**Crystals of space group Fmmm that contain oxygen: lattice parameter c, volume per atom and formation energy**

The numbers in this table are calculated, not measured: lattice parameter c, volume per atom and formation energy for 10 crystals of space group Fmmm that contain oxygen, from SevenNet-0 runs in SevenNet.

| crystal | c (Å) | volume per atom (Å³) | formation energy (eV/atom) |
|---|---|---|---|
| ZrSiO4 | 15.3782 | 24.6 | −2.9325 |
| HfSiO4 | 15.1259 | 24.0 | −3.0485 |
| SnSiO4 | 15.0849 | 23.3 | −2.0016 |
| TiSiO4 | 14.2639 | 21.6 | −2.9301 |
| SiGeO4 | 13.5178 | 19.7 | −2.1872 |
| In2Sn2IBrO6 | 13.4407 | 17.2 | −0.9115 |
| Ta3SbO8F4 | 15.4474 | 15.2 | −2.5481 |
| TaSb3O8F4 | 15.3540 | 15.1 | −1.8006 |
| Li2AgAuO2 | 13.2442 | 13.8 | −1.0339 |
| Li2CuAuO2 | 12.6675 | 12.5 | −1.1187 |

There is a general tendency for a higher formation energy to come with a smaller lattice parameter c. Not every pair follows it. For Ta3SbO8F4 the formation energy is −2.5481 eV/atom and for HfSiO4 it is −3.0485 eV/atom, but the lattice parameter c of Ta3SbO8F4 (15.4474 Å) is larger than that of HfSiO4 (15.1259 Å). In the series TiSiO4 14.2639 Å, ZrSiO4 15.3782 Å, HfSiO4 15.1259 Å, one element moves down its group, but the lattice parameter c neither rises nor falls all the way. Keep in mind that these calculations say nothing about whether every crystal here can actually be made. Some exist only on paper.